We calculate the electron affinity and band gap of 13 sheets that contain tellurium with LAK in VASP 6.6.1 and collect the values in the table below.

| crystal | electron affinity (eV) | band gap (eV) |
|---|---|---|
| SrBiTe2F | 4.59 | 0.83 |
| Sb2Te3 | 4.27 | 0.86 |
| GeBiSbTe4 | 4.17 | 1.00 |
| GeBiSbTe2Se2 | 4.71 | 1.00 |
| PbSb2Te4 | 4.25 | 1.02 |
| MoTe2 | 3.81 | 1.10 |
| W3MoTe8 | 3.66 | 1.10 |
| WTeSe | 3.59 | 1.29 |
| PbBi2Te4 | 4.25 | 1.36 |
| Pt2SnTe2Se2S2 | 4.26 | 1.59 |
| InTe | 3.95 | 1.63 |
| GaTe | 3.73 | 1.73 |
| AlTe | 3.11 | 1.84 |

The band gap ranges from 0.83 eV for SrBiTe2F to 1.84 eV for AlTe. Crystals with a larger electron affinity mostly have a smaller band gap. Compare Pt2SnTe2Se2S2 with MoTe2: Pt2SnTe2Se2S2 has the larger electron affinity (4.26 eV versus 3.81 eV) but the larger band gap (1.59 eV versus 1.10 eV).